## Density, volume per atom and band gap for a set of crystals that contain selenium

We calculated the density, volume per atom and band gap of 14 crystals that contain selenium. The method was SCAN, and the program was VASP.

| crystal | structure | density (g/cm³) | volume per atom (Å³) | band gap (eV) |
|---|---|---|---|---|
| ZrPbSeO2 | P4/mmm | 7.201 | 18.881 | 1.169 |
| ZnSe | P6_422 | 5.867 | 20.427 | 1.173 |
| PdSe | P4_2/mmc | 7.145 | 21.544 | 0.000 |
| Zn4Se3S | P-6m2 | 4.850 | 22.704 | 0.993 |
| HfSe2 | fluorite | 8.129 | 22.908 | 0.000 |
| Ge2TeSe | R-3m | 6.058 | 24.108 | 0.248 |
| Ge3Te2Se | C2/m | 6.165 | 24.785 | 0.198 |
| SnSeS | Imma | 5.027 | 25.295 | 0.661 |
| Ge6Te5Se | Cm | 6.104 | 26.134 | 0.534 |
| Cd3SeS2 | I-4m2 | 5.049 | 26.328 | 1.235 |
| ZnHgTeSe | Pmm2 | 6.926 | 28.324 | 0.000 |
| Pb4Se3S | Pmmm | 8.030 | 28.375 | 0.500 |
| Mg2TeSe | P-4m2 | 3.579 | 29.600 | 2.498 |
| Mg2Cd2Te3Se | R3m | 4.705 | 32.436 | 1.071 |

In most cases, a crystal with a larger band gap has a lower density. This is a tendency, not a law. Among the departures from this tendency is ZrPbSeO2. Its band gap of 1.169 eV exceeds the 0.248 eV of Ge2TeSe, whereas its density (7.201 g/cm³) is higher than the 6.058 g/cm³ found for Ge2TeSe.

ZnSe and Zn4Se3S also break the trend. The band gap of ZnSe is larger, at 1.173 eV against 0.993 eV. But the density of ZnSe is higher, at 5.867 g/cm³ against 4.850 g/cm³. The density is highest for HfSe2 (8.129 g/cm³) and lowest for Mg2TeSe (3.579 g/cm³).